Calculated effective electron mass and elastic constant C11 for crystals of space group P3m1

The table below lists effective electron mass and elastic constant C11 for 9 crystals of space group P3m1, calculated with PBE+D3(BJ) in GPAW. These results say nothing about whether every one of these crystals can actually be made, and some are known only from calculations.

| crystal | electron mass (mₑ) | C11 (GPa) |
|---|---|---|
| GaInTeSe | 0.068 | 65 |
| GaIn3Se4 | 0.076 | 69 |
| In4Se3S | 0.083 | 67 |
| Ga3InSe2S2 | 0.135 | 90 |
| Sn2SeS3 | 0.345 | 121 |
| Hf2Se3S | 0.445 | 127 |
| HfAsI | 0.476 | 92 |
| ZrHfSeS3 | 0.508 | 136 |
| ZrPI | 0.668 | 95 |

The elastic constant C11 is highest for ZrHfSeS3, with 136 GPa, and lowest for GaInTeSe, with 65 GPa. There is a tendency for elastic constant C11 and effective electron mass to go up together, with some exceptions. For Sn2SeS3 and HfAsI the order is different: Sn2SeS3 has the higher elastic constant C11 (121 GPa versus 92 GPa), while its effective electron mass (0.345 mₑ) is smaller than that of HfAsI (0.476 mₑ). Averaged over the 4 crystals that contain indium, the elastic constant C11 is 73 GPa. For the rest it is 114 GPa.